## Results: band gaps of crystals that contain aluminium

The table below lists the band gaps of 15 crystals that contain aluminium, as calculated with rSCAN in Quantum ESPRESSO 7.5. All structures were relaxed beforehand with PBE, and these geometries were kept for the present calculations. No calculation is involved in the mean atomic mass, which is determined by the formula.

```
crystal                   mean atomic mass (u)  band gap (eV)
AlCo (CsCl type)                            43            0.0
MnAl6 (Cmcm)                                31            0.0
AlNi3C (Pm-3m)                              43            0.0
Al3Cu2 (P-3m1)                              42            0.0
Al2Ni9Pd (P4/mmm)                           57            0.0
AlAgB4C4 (P2/m)                             23            0.4
BaAlSiH (P3m1)                              48            0.9
Y3AlN4 (P-43m)                              44            1.0
ScAlN2 (P4/mmm)                             25            1.2
NbAlO4 (Cmmm)                               31            1.8
YAlO3 (cubic perovskite)                    33            3.4
ScAlN2 (P3m1)                               25            3.5
KAlMo2O8 (P-3m1)                            32            4.3
La2YAlO6 (R-3)                              49            5.1
La2ScAlO6 (R-3)                             45            5.2
```

No clear relation between band gap and mean atomic mass is apparent in this table. The mean band gap is 4.0 eV among the 5 crystals that contain oxygen and 0.7 eV among those that do not.

The calculations do not establish that every crystal listed can be made. Some of them are purely hypothetical.